For 12 ruthenium-doped crystals, the change in volume per atom and distance to the site's neighbours were calculated with MACE at the MACE-MPA-0 level. The results are given in the table.

| crystal | crystal structure | defect | change in volume (%) | mean distance to neighbours (Å) |
|---|---|---|---|---|
| Co4Si3Ge | R3 | Ru-doped, cell of 32 atoms | 1.505 | 2.608 |
| InP | zinc blende | Ru-doped, cell of 32 atoms | −2.502 | 2.327 |
| GeTe | R3m | Ru-doped, cell of 32 atoms | −3.153 | 2.794 |
| Cu | fcc | Ru-doped, cell of 27 atoms | 0.716 | 2.597 |
| CdTe | zinc blende | Ru-doped, cell of 32 atoms | −1.855 | 2.648 |
| K2BiSbO6 | R3 | Ru-doped, cell of 40 atoms | −0.361 | 1.961 |
| Al3Ir | Cu3Au type | Ru-doped, cell of 32 atoms | 0.019 | 2.725 |
| Al7Sb2P5 | R3m | Ru-doped, cell of 42 atoms | −0.426 | 2.323 |
| AlCo | R-3m | Ru-doped, cell of 32 atoms | 0.918 | 2.630 |
| LaAlO3 | R-3c | Ru-doped, cell of 40 atoms | 1.691 | 2.028 |
| FeCo | CsCl type | Ru-doped, cell of 32 atoms | 0.847 | 2.523 |
| KNbO3 | R3m | Ru-doped, cell of 35 atoms | −1.951 | 1.917 |

No clear relation between the change in volume per atom and the distance to the site's neighbours is apparent in this table.